**Table of density of states near the Fermi level, substitution energy and change in volume per atom for point defects in crystals that contain silver**

We calculated the density of states near the Fermi level, substitution energy and change in volume per atom of 8 point defects in crystals that contain silver with PBE, using VASP 6.6.1, and list them in the following table.

```
crystal     crystal structure                                                               defect  DOS within 0.4 eV of the Fermi level (states/eV per atom)  substitution energy (eV)  change in volume (%)
LiAg                     R-3m                                           In-doped, cell of 32 atoms                                                        0.3                    −0.178                   1.4
CuAgAs2Te2             Pmn2_1                                           Br-doped, cell of 24 atoms                                                        0.3                    −0.044                   0.2
NaAgSn               P6_3/mmc                                           In-doped, cell of 36 atoms                                                        0.4                     0.032                  −0.2
MgAlAg2               Heusler                                           Pd-doped, cell of 32 atoms                                                        0.2                    −1.494                  −0.7
Al2Cu2Ag                  R3m                                           Hg-doped, cell of 35 atoms                                                        0.3                     0.748                   1.4
MgAg                   P4/mmm  Pt-doped, +1.5% biaxial strain in the (001) plane, cell of 32 atoms                                                        0.3                    −1.252                  −1.1
MgAgSb                 P4/nmm                                           Se-doped, cell of 24 atoms                                                        0.3                    −0.878                   0.3
ZnAg2                  I4/mmm                                           In-doped, cell of 27 atoms                                                        0.3                     0.232                   2.0
```

In-doped ZnAg2 has the largest change in volume per atom (2.0 %) and Pt-doped MgAg the smallest change in volume per atom (−1.1 %). In most cases, the higher the substitution energy, the larger the change in volume per atom. Compared with In-doped LiAg, In-doped NaAgSn has a higher substitution energy (0.032 eV versus −0.178 eV) and yet a smaller change in volume per atom (−0.2 % versus 1.4 %).